**Band gaps in crystals of space group P321 that contain oxygen, computed values**

Here you find calculated band gaps for 8 crystals of space group P321 that contain oxygen. The method is r2SCAN, and the program is VASP 6.6.1. The crystal structures were relaxed beforehand with another method, PBEsol. No calculation is needed for the mean atomic mass. The formula gives it.

```
crystal,mean atomic mass (u),band gap (eV)
Mg4Ta2O9,40.21,1.410
TiSiO4,23.32,4.087
Na2SeO3,28.82,4.449
Na2TeO3,36.93,3.366
ZrSiO4,30.55,5.234
SiGeO4,27.45,4.238
Si2GeSnO8,31.29,3.534
SnSiO4,35.13,2.931
```

The band gap spans from 1.410 eV for Mg4Ta2O9 to 5.234 eV for ZrSiO4. Compare the band gap and mean atomic mass columns. Mostly, where the band gap is larger, the mean atomic mass is lower. Not all crystals follow it. ZrSiO4 has a larger band gap than TiSiO4, 5.234 eV versus 4.087 eV. Its mean atomic mass, however, is higher: 30.55 u versus 23.32 u.